# Data brief on crystals that contain sulfur: minimum direct gaps

I ran RPBE+D3 calculations in GPAW 26.7.0 on 15 crystals that contain sulfur, and the table below collects their minimum direct gaps. The crystal structures were relaxed beforehand with PBE+D3(BJ). Unlike the other columns, the mean atomic mass follows from the formula alone.

| crystal | mean atomic mass (u) | minimum direct gap (eV) |
|---|---|---|
| GaInSeS (P6_3mc) | 73.9 | 0.68 |
| In2SeS (P3m1) | 85.2 | 0.62 |
| Ga4In4Se5S3 (P3m1) | 76.8 | 0.69 |
| SnS2 (P6_3mc) | 60.9 | 1.54 |
| GaInS2 (P-6m2) | 62.2 | 1.13 |
| Ga3InS4 (P3m1) | 56.5 | 1.41 |
| BiSbS3 (Pnma) | 85.4 | 1.22 |
| Ga8SeS7 (P3m1) | 53.8 | 1.66 |
| In8Se5S3 (P3m1) | 88.1 | 0.56 |
| SnSeS (P3m1) | 76.6 | 1.02 |
| In4Se3S (Pmn2_1) | 91.0 | 0.60 |
| Al2SeS (P-3m1) | 41.2 | 2.42 |
| CuSbS2 (Pnma) | 62.4 | 0.96 |
| Al8Se5S3 (P3m1) | 44.2 | 2.43 |
| Ga8Se5S3 (P3m1) | 65.6 | 1.16 |

The minimum direct gap is largest for Al8Se5S3 and smallest for In8Se5S3, at 2.43 eV and 0.56 eV respectively. The mean atomic mass and the minimum direct gap tend to move in opposite directions in this table. I note an exception in BiSbS3 and GaInSeS. The mean atomic mass is 85.4 u for BiSbS3 and 73.9 u for GaInSeS, and the minimum direct gap is 1.22 eV and 0.68 eV, so the minimum direct gap of BiSbS3 is larger.